### Outward shift of the neighbours and maximum shift of a host atom in a set of point defects in crystals that contain tellurium

Below are 9 point defects in crystals that contain tellurium. Their outward shift of the neighbours and maximum shift of a host atom come from MACE-MPA-0 calculations carried out in MACE.

```
crystal       crystal structure                                                       defect  mean outward shift of neighbours (Å)  max. shift of a host atom (Å)
Cd4HgTe4Se                 Imm2                  Te vacancy (next to 4 Cd), cell of 29 atoms                                 -0.38                          0.893
Ge2Sn4Te5Se                P3m1            Ge-on-Te antisite (site 1 of 5), cell of 36 atoms                                 -0.31                          0.312
Sn3PbTe4                  Pm-3m  Sn-on-Te antisite (next to 2 Pb and 4 Sn), cell of 32 atoms                                 -0.07                          0.082
GeSb2Te4                   R-3m                                 Sb vacancy, cell of 27 atoms                                 -0.05                          0.123
Bi2Sb2Te4SeS                  –            Te vacancy (site 4 of 4), sheet, cell of 19 atoms                                 -0.04                          0.223
ZnTe                zinc blende                                 Te vacancy, cell of 31 atoms                                 -0.01                          0.984
BiSbTe3                       –                          Bi vacancy, sheet, cell of 19 atoms                                  0.02                          1.728
MgZn5Te2S4                 P3m1                   Zn vacancy (site 5 of 5), cell of 35 atoms                                  0.07                          0.176
SnPb2TeS2                  P3m1                           S-on-Sn antisite, cell of 24 atoms                                  0.10                          0.212
```

Of all entries, the S-on-Sn antisite in SnPb2TeS2 has the largest outward shift of the neighbours (0.10 Å) and the Te vacancy in Cd4HgTe4Se has the smallest (-0.38 Å). Knowing the maximum shift of a host atom of a crystal in this table says little about its outward shift of the neighbours. A mean outward shift of the neighbours of -0.24 Å holds for the 3 crystals that contain selenium, against 0.01 Å for the rest.